Calculated electron affinity, band gap and surface energy relative to the bulk and H2 for films that contain silicon

For 14 films that contain silicon, electron affinity, band gap and surface energy relative to the bulk and H2 were calculated with PBE in GPAW 26.7.0, and the table gives the results.

\begin{tabular}{lrrrrr}
\hline
crystal & crystal structure & film & electron affinity (eV) & band gap (eV) & surface energy against bulk and H2 (J/m²) \\
\hline
Si3Sn(10-10) & P-3m1 & 3.5 Å, H-capped & 3.56 & 1.14 & 0.13 \\
SiGeSn2(11-20) & P3m1 & 8.6 Å, H-capped & 3.68 & 0.91 & 0.13 \\
Si3GeSn2(11-20) & P3m1 & 8.4 Å, H-capped & 3.49 & 1.19 & 0.21 \\
SiGe4(100) & C2/m & 17.4 Å, H-capped & 3.89 & 0.60 & 0.43 \\
SiC(110) & zinc blende & 4.7 Å, H-capped & 2.52 & 2.72 & -0.09 \\
SiGe5(010) & Imm2 & 18.2 Å, H-capped & 3.89 & 0.48 & 0.36 \\
Si3Ge(001) & C2/m & 6.7 Å, H-capped & 3.50 & 1.66 & 0.49 \\
SiGe4Sn(11-20) & P3m1 & 6.2 Å, H-capped & 3.52 & 1.17 & 0.27 \\
Si2Sn(100) & I-4m2 & 8.3 Å, H-capped & 3.71 & 0.82 & 0.19 \\
SiSn(11-20) & P3m1 & 8.5 Å, H-capped & 3.65 & 0.92 & 0.08 \\
Si2GeSn(11-20) & R3m & 8.2 Å, H-capped & 3.48 & 1.13 & 0.12 \\
Si4GeSn(010) & Imm2 & 4.0 Å, H-capped & 3.28 & 1.53 & 0.19 \\
SiGe(100) & Pmna & 4.0 Å, H-capped & 3.02 & 2.02 & 0.22 \\
Si5Ge(100) & Imm2 & 7.8 Å, H-capped & 3.52 & 1.21 & 0.17 \\
\hline
\end{tabular}

Band gap and electron affinity tend to move in opposite directions in this table. The tendency fails for Si5Ge(100) and Si2GeSn(11-20): band gap 1.21 eV against 1.13 eV, electron affinity 3.52 eV against 3.48 eV. The crystal with the larger band gap, Si5Ge(100), has the larger electron affinity.